Table lists 9 crystals that contain tantalum with effective electron mass and band gap, calculated with r2SCAN+rVV10 in VASP. Before the runs, all structures had been relaxed with rev-vdW-DF2. The mean atomic mass column comes from the formula, not from the calculations.

```json
[
  {"crystal": "ScTaPb2O6", "structure": "Pmm2", "mean atomic mass (u)": 74, "electron mass (mₑ)": 0.33, "band gap (eV)": 2.940},
  {"crystal": "TaSn2SbO6", "structure": "Amm2", "mean atomic mass (u)": 64, "electron mass (mₑ)": 0.39, "band gap (eV)": 1.365},
  {"crystal": "TaInPb2O6", "structure": "Pmm2", "mean atomic mass (u)": 81, "electron mass (mₑ)": 0.39, "band gap (eV)": 2.908},
  {"crystal": "TaPb2SbO6", "structure": "Pmm2", "mean atomic mass (u)": 81, "electron mass (mₑ)": 0.51, "band gap (eV)": 0.748},
  {"crystal": "TaPb2BiO6", "structure": "Pmm2", "mean atomic mass (u)": 90, "electron mass (mₑ)": 0.54, "band gap (eV)": 1.560},
  {"crystal": "TaSn2BiO6", "structure": "Pmm2", "mean atomic mass (u)": 72, "electron mass (mₑ)": 0.62, "band gap (eV)": 1.883},
  {"crystal": "Ba2TaBiO6", "structure": "Pmm2", "mean atomic mass (u)": 76, "electron mass (mₑ)": 1.12, "band gap (eV)": 2.112},
  {"crystal": "Ca2TaBiO6", "structure": "Pmm2", "mean atomic mass (u)": 57, "electron mass (mₑ)": 2.09, "band gap (eV)": 1.718},
  {"crystal": "Sr2TaBiO6", "structure": "Pmm2", "mean atomic mass (u)": 66, "electron mass (mₑ)": 2.48, "band gap (eV)": 1.990}
]
```

The largest band gap belongs to ScTaPb2O6 (2.940 eV) and the smallest to TaPb2SbO6 (0.748 eV). In this set, effective electron mass does not follow band gap in any clear way. Ca2TaBiO6 1.718 eV, Sr2TaBiO6 1.990 eV, Ba2TaBiO6 2.112 eV. Band gap increases with each step down the group.